The 9 crystals of space group Fm-3m in the table below are compared by their net spin moment per atom, bulk modulus and shear modulus, which were computed with the unnamed code at the PBEsol level.

```
crystal    net moment per atom (μB)  bulk modulus (GPa)  shear modulus (GPa)
SrMnF6                         0.38                  53                   20
Ba2FePbO6                      0.34                 135                   72
Fe3Sn                          1.53                 172                   50
Ba2GaOsO6                      0.29                 170                   87
Ba2ZrRuO6                      0.20                 177                   97
BaMnF6                         0.38                  46                   16
Ba2TiRuO6                      0.20                 185                  106
BaSrMn2O6                      0.60                 181                  116
Ba2AlOsO6                      0.26                 173                   98
```

Crystals with a higher shear modulus tend to have a higher bulk modulus as well, although this is a general tendency and not a strict rule. Not all crystals fit this pattern, as the case of Ba2FePbO6 and Fe3Sn shows: the shear modulus of Ba2FePbO6 is higher (72 GPa against 50 GPa), while its bulk modulus is lower (135 GPa against 172 GPa).